# Crystals of space group Imma, electronic permittivity, mean nearest-neighbour distance and static permittivity

I calculated the electronic permittivity, mean nearest-neighbour distance and static permittivity of 6 crystals of space group Imma with PBEsol in VASP 6.6.1, and the table below lists the results. Unlike the other columns, the mean atomic mass is not computed but read off the formula.

```
crystal	electronic relative permittivity	mean nearest-neighbour distance (Å)	mean atomic mass (u)	static relative permittivity
SrZrO3	4.7	2.1700	45.4	43.35
MgZnGeO4	4.0	1.8722	32.3	10.59
Ge2SiN4	6.3	1.8948	32.8	14.07
K2Li2TeS	4.2	2.8220	42.0	10.71
K2Li2SeS	3.9	2.7641	33.9	8.44
Mg2H3F	3.3	1.9351	11.8	8.83
```

K2Li2TeS has the largest mean nearest-neighbour distance in the table (2.8220 Å), and MgZnGeO4 has the smallest mean nearest-neighbour distance (1.8722 Å). On the whole the mean atomic mass goes up with the mean nearest-neighbour distance, with some exceptions. K2Li2TeS and SrZrO3 do not fit the trend: mean nearest-neighbour distance 2.8220 Å against 2.1700 Å, yet mean atomic mass 42.0 u against 45.4 u, so the mean atomic mass of K2Li2TeS is lower.